Calculations with r2SCAN in GPAW give the density of states near the Fermi level and maximum atomic spin moment of the 7 point defects in crystals that contain titanium shown in the table.

```
crystal	crystal structure	defect	DOS within 0.4 eV of the Fermi level (states/eV per atom)	max. spin moment of an atom (μB)
TiTa3W2N6	P3m1	16.7% P	0.302	0.4
TiCo2	cubic Laves	Co vacancy, cell of 23 atoms	1.094	1.5
TiAlCo4	F-43m	Co-on-Al antisite, cell of 24 atoms	0.914	1.8
TiCrB4	P6/mmm	Hf-doped, cell of 24 atoms	0.309	2.2
TiAu4	I4/m	25% V	0.471	2.2
TiFe2Sn	Heusler	Sn vacancy, cell of 31 atoms	0.571	2.7
ZrTi2N3	Immm	25% Mn	0.358	4.1
```

Of all entries, ZrTi2N3 with 25% Mn has the largest maximum atomic spin moment (4.1 μB) and TiTa3W2N6 with 16.7% P the smallest (0.4 μB). No clear trend connects the density of states near the Fermi level with the maximum atomic spin moment for these crystals.